# Calculated density and maximum zone-centre phonon frequency without LO shift of crystals that contain lithium

Calculations with r2SCAN+D3(BJ)-ATM, carried out in the unnamed code, provide the density and maximum zone-centre phonon frequency without LO shift of the 10 crystals that contain lithium listed in the table below.

```
crystal     structure  density (g/cm³)  max. phonon at Γ, no LO shift (cm⁻¹)
LiAgO          I4/mmm              5.6                                   653
LiTaS3            R3c              5.0                                   468
Li2O     antifluorite              2.1                                   557
LiScO2       P6_3/mmc              2.8                                   944
LiTaO3            R3c              7.5                                   921
LiAuO          I4/mmm              9.2                                   583
LiNbS3            R3c              3.4                                   456
LiAl3      Cu3Au type              2.3                                   386
Li4AsH         I4_1/a              2.0                                   965
LiTaSe3           R3c              6.5                                   310
```

Within this table, the maximum zone-centre phonon frequency without LO shift and the density show no clear relation to each other. The density ranges from 2.0 g/cm³ for Li4AsH to 9.2 g/cm³ for LiAuO. The 3 crystals that contain tantalum have a mean density of 6.3 g/cm³, against 3.9 g/cm³ for the remaining crystals.